### Calculated maximum atomic spin moments of crystals that contain barium

The table lists the maximum atomic spin moments of 11 crystals that contain barium, calculated with r2SCAN in GPAW 26.7.0. The mean atomic mass column follows directly from each formula.

\begin{tabular}{lrrr}
\hline
crystal & structure & mean atomic mass (u) & max. spin moment of an atom (μB) \\
\hline
Ba3Ta2NiO9 & P-3m1 & 65.10 & 1.724 \\
BaMnO3 & P6\_3/mmc & 48.05 & 2.790 \\
BaMnSbF & P4/nmm & 83.26 & 4.057 \\
BaSrMn2O6 & P-6m2 & 43.08 & 2.786 \\
BaNiF4 & Cmc2\_1 & 45.34 & 1.783 \\
Ba3Mn2O8 & R-3m & 49.99 & 1.686 \\
BaCoF4 & Cmc2\_1 & 45.38 & 2.688 \\
Ba2NiF6 & I4/mmm & 49.70 & 1.781 \\
Ba2LaRuO6 & R-3 & 61.06 & 2.130 \\
Ba2NbFeO6 & P4/mmm & 51.94 & 3.964 \\
Ba6Ni5O15 & R32 & 52.21 & 1.649 \\
\hline
\end{tabular}

The largest maximum atomic spin moment in the table belongs to BaMnSbF (4.057 μB), the smallest to Ba6Ni5O15 (1.649 μB). Knowing the mean atomic mass of a crystal in this table says little about its maximum atomic spin moment. Ba2NbFeO6 (mean atomic mass 51.94 u) and Ba6Ni5O15 (mean atomic mass 52.21 u) are close in mean atomic mass but differ clearly in maximum atomic spin moment, 3.964 μB against 1.649 μB.